Calculated ionisation energy, band gap and electron affinity for films that contain oxygen

Here you find calculated ionisation energy, band gap and electron affinity for 11 films that contain oxygen. The method is HSEsol, and the program is VASP. Structure relaxation was a separate step. It used another method, HSE06.

```
crystal           crystal structure    film  ionisation energy (eV)  band gap (eV)  electron affinity (eV)
ZnMoO4(001)                    P2/c   4.9 Å                   8.987            4.9                   4.118
SnO2(101)                    rutile   8.0 Å                   8.307            2.2                   6.100
SiO2(001)                    rutile   9.4 Å                   7.940            4.5                   3.490
GaSiO3(10-11)                 P-31m  10.1 Å                   7.892            4.7                   3.184
Ga2O3(010)                     Pbcn   7.5 Å                   7.693            2.6                   5.106
TaNO(100)                    P2_1/c  14.7 Å                   7.647            2.7                   4.990
NbAlO4(010)                P2_12_12   7.4 Å                   7.546            3.9                   3.691
Mg2ZnCdO4(11-20)               P3m1   6.7 Å                   6.489            3.0                   3.507
CaAl2O4(010)                 P2_1/m   5.7 Å                   6.432            5.2                   1.204
ZnAlNO(100)                  Pca2_1   5.5 Å                   6.135            3.3                   2.864
KTlO(010)                      C2/m   3.6 Å                   4.672            2.5                   2.138
```

As a rule, a higher ionisation energy comes with a larger electron affinity. There may be exceptions. Not all crystals follow it. SiO2(001) has a higher ionisation energy than TaNO(100), 7.940 eV versus 7.647 eV. Its electron affinity, however, is smaller: 3.490 eV versus 4.990 eV.

Mg2ZnCdO4(11-20) and CaAl2O4(010) have almost the same ionisation energy, 6.489 eV and 6.432 eV. Their electron affinity differs clearly: 3.507 eV for Mg2ZnCdO4(11-20), 1.204 eV for CaAl2O4(010). The ionisation energy is highest for ZnMoO4(001) (8.987 eV) and lowest for KTlO(010) (4.672 eV).